Crystals that contain silicon: calculated formation energy and mean nearest-neighbour distance

For 14 crystals that contain silicon, we calculated the formation energy and mean nearest-neighbour distance with PET-OMat-S, using UPET 0.3.1, and the results are collected in the table below. The column for mean atomic mass is derived from each formula and does not depend on the calculations.

| crystal | structure | formation energy (eV/atom) | mean nearest-neighbour distance (Å) | mean atomic mass (u) |
|---|---|---|---|---|
| Ca3SiS | P3m1 | -0.801 | 2.88 | 36 |
| Ti6Si2Ge | P-62m | -0.639 | 2.60 | 46 |
| Zr2Si3Ge | C2/m | -0.637 | 2.59 | 57 |
| LaFeSi | P4/nmm | -0.583 | 2.55 | 74 |
| Co3NiSi3Ge | Pm | -0.428 | 2.29 | 49 |
| Ru2Si | Pnma | -0.383 | 2.46 | 77 |
| CaGaSiH | P3m1 | -0.380 | 2.09 | 35 |
| CoNi3Si2Ge2 | P4mm | -0.293 | 2.37 | 55 |
| Sc2CoSiP4 | P-6m2 | -0.261 | 2.37 | 38 |
| Si7Sn | P3m1 | 0.094 | 2.40 | 39 |
| Si7Sn3 | R3m | 0.153 | 2.46 | 55 |
| Si2Pb | P3m1 | 0.269 | 2.53 | 88 |
| SiC | Pm | 0.414 | 1.80 | 20 |
| SiGe2C3 | Cm | 0.435 | 1.79 | 35 |

There is a broad tendency for the mean nearest-neighbour distance to be smaller in crystals whose formation energy is higher. Compare Si2Pb with Co3NiSi3Ge. The formation energy is higher for Si2Pb (0.269 eV/atom against -0.428 eV/atom), but the mean nearest-neighbour distance of Si2Pb is larger (2.53 Å against 2.29 Å).

The same kind of exception also appears for Si7Sn3 and CaGaSiH, where the higher formation energy belongs to Si7Sn3 (0.153 eV/atom against -0.380 eV/atom) and yet the mean nearest-neighbour distance of Si7Sn3 is larger, at 2.46 Å compared with 2.09 Å for CaGaSiH. Of all the entries, Ca3SiS reaches the largest mean nearest-neighbour distance, 2.88 Å, whereas SiGe2C3 shows the smallest, 1.79 Å.